## Band gap and effective electron mass calculated for crystals of space group I-4m2

For 6 crystals of space group I-4m2 we have calculated the band gap and effective electron mass with PBEsol, using FLEUR, and the results are collected in the following table. The geometry of each crystal comes from an earlier relaxation with PBE, which is a different method from the one used here. The mean atomic mass needs no calculation of this kind, since the formula determines it.

| crystal | mean atomic mass (u) | band gap (eV) | electron mass (mₑ) |
|---|---|---|---|
| Sc2GeSe4 | 68 | 0.5 | 0.5 |
| Zn4PbS5 | 63 | 1.2 | 0.7 |
| Zn4CdS5 | 53 | 1.6 | 0.1 |
| Na2LaLuO4 | 53 | 3.2 | 0.4 |
| HfTiO4 | 48 | 2.2 | 0.8 |
| Al3P2N | 26 | 0.8 | 0.2 |

In this set of crystals, knowing the mean atomic mass tells us little about the effective electron mass. The two show no clear connection. Of all the crystals in the table, HfTiO4 has the largest effective electron mass, 0.8 mₑ, and Zn4CdS5 the smallest, 0.1 mₑ.